Listed below are 13 crystals of four elements together with their maximum atomic spin moments. These values were obtained from vdW-DF2 calculations in SIESTA. The crystal structures used here had previously been relaxed with PBEsol. Unlike the other columns, the mean atomic mass derives from the chemical formula alone.

```
crystal,structure,max. spin moment of an atom (μB),mean atomic mass (u)
Ti2AlGaO6,R3,0.9,28.8
Ti2MnCrO6,R3,4.2,29.9
TiAlGa2O6,R3,0.8,31.0
MnFeNiO4,Imma,3.5,33.4
Sr3Fe2CuO6,P4/mmm,2.8,44.5
NbCrSiC,R3m,1.2,46.2
MnIn2AgS4,I-42m,4.0,65.1
MnFeCoPd,P4mm,3.3,69.0
Ru2SnPb3O9,P4/mmm,1.2,72.4
MnFe2Ni5Pt2,P4mm,3.4,85.0
MnIn2AgSe4,I-42m,4.2,88.5
MnFeNiPt,Pmmm,2.9,91.1
Mn3Co2Ni4Pt3,P2/m,3.3,91.9
```

The maximum atomic spin moment and the mean atomic mass of these crystals do not appear to be related in any clear way. Separating the 8 crystals that contain manganese from the rest gives mean maximum atomic spin moments of 3.6 μB and 1.4 μB, respectively. The calculations say nothing about whether these crystals can be made, and some of them have so far existed only on paper.